## Films with (110) faces: band gap and ionisation energy

Here are 10 films with (110) faces. The band gap and ionisation energy in each row come from SCAN calculations run in GPAW. All structures were first relaxed with PBEsol. The calculations here then started from them.

```
crystal	crystal structure	film	band gap (eV)	ionisation energy (eV)
AlP(110)	zinc blende	9.7 Å	1.30	6.016
GaAgSe2(110)	I-42d	8.4 Å	1.74	5.888
Ga2InN3(110)	Cmc2_1	9.9 Å	1.39	5.715
GaP(110)	zinc blende	9.6 Å	1.20	5.595
GaAs(110)	zinc blende	4.0 Å	1.76	5.427
GaCuSe2(110)	I-42d	11.9 Å	1.17	5.298
Ge(110)	diamond	6.0 Å, H-capped	1.39	4.770
SnSe(110)	rock salt	8.4 Å	0.84	4.683
GaSb(110)	zinc blende	13.0 Å	0.48	4.607
Ga2SbP(110)	–	8 Å, Sb at the surface	0.23	4.148
```

- Crystals with a higher ionisation energy mostly have a larger band gap too.
- GaAs(110) and AlP(110) are one counterexample. The ionisation energy of AlP(110) (6.016 eV) is higher than that of GaAs(110) (5.427 eV), but the band gap of AlP(110) (1.30 eV) is smaller than that of GaAs(110) (1.76 eV).
- The ionisation energy ranges from 4.148 eV for Ga2SbP(110) up to 6.016 eV for AlP(110).